### Crystals of the CsCl type: density, c-axis product of resistivity and mean free path and Grüneisen parameter

The table lists the density, c-axis product of resistivity and mean free path and Grüneisen parameter of 7 crystals of the CsCl type, calculated with PBEsol in VASP 6.6.1.

| crystal | density (g/cm³) | c-axis product of resistivity and mean free path (×10⁻¹⁶ Ω m²) | Grüneisen parameter at 300 K |
|---|---|---|---|
| HfRu | 14.130 | 20.0 | 1.668 |
| TiFe | 6.972 | 19.6 | 1.533 |
| AlCo | 6.341 | 16.7 | 1.667 |
| LiAg | 6.342 | 9.5 | 1.925 |
| CdAg | 10.087 | 8.9 | 2.875 |
| ZnAu | 14.214 | 8.2 | 3.462 |
| TaNb | 12.931 | 4.0 | 1.737 |

In most cases, a larger c-axis product of resistivity and mean free path goes with a smaller Grüneisen parameter. The tendency does not hold for CdAg and TaNb. The c-axis product of resistivity and mean free path of CdAg is larger, 8.9 ×10⁻¹⁶ Ω m² against 4.0 ×10⁻¹⁶ Ω m², but its Grüneisen parameter, 2.875, is larger than that of TaNb, 1.737. The largest Grüneisen parameter in the table belongs to ZnAu, at 3.462. The smallest Grüneisen parameter belongs to TiFe, at 1.533.